## Calculated densities of crystals of space group R-3m

The following table summarizes the densities of 14 crystals of space group R-3m, as calculated with VASP at the PBE level. No calculation is involved in the mean atomic mass, which is fixed by the formula of each compound.

```
crystal    density (g/cm³)  mean atomic mass (u)
Hf3Ta2F              13.48                 152.7
Ti3W2                10.40                 102.3
Bi3S2                 7.46                 138.2
Sn2Pb3Se5             7.13                 125.4
Ag2BrCl               5.85                  82.8
Y2AsN                 5.76                  66.7
MoCl                  5.75                  65.7
Si3Sn4                5.27                  79.9
Al2BAs3               4.55                  48.3
In3S2                 4.28                  81.7
Mg2NCl                2.85                  24.5
Na3F2                 2.07                  21.4
Na2S3                 1.97                  28.4
H3C2                  1.39                   5.4
```

A higher mean atomic mass is generally accompanied by a higher density, although the trend is not strict. An exception is found for In3S2 and MoCl. The mean atomic mass of In3S2 is higher (81.7 u against 65.7 u), yet its density is lower (4.28 g/cm³ against 5.75 g/cm³).

The smaller density of In3S2 relative to MoCl is caused by the volume per atom alone: 31.7 Å³ for In3S2 against 19.0 Å³ for MoCl. This more than offsets the heavier atoms of In3S2, given that the density is obtained by dividing the mean atomic mass by the volume per atom. Of all entries, Hf3Ta2F shows the highest density (13.48 g/cm³) and H3C2 the lowest (1.39 g/cm³). Volumes obtained with PBE are usually slightly larger than measured ones, so that the densities are slightly too low.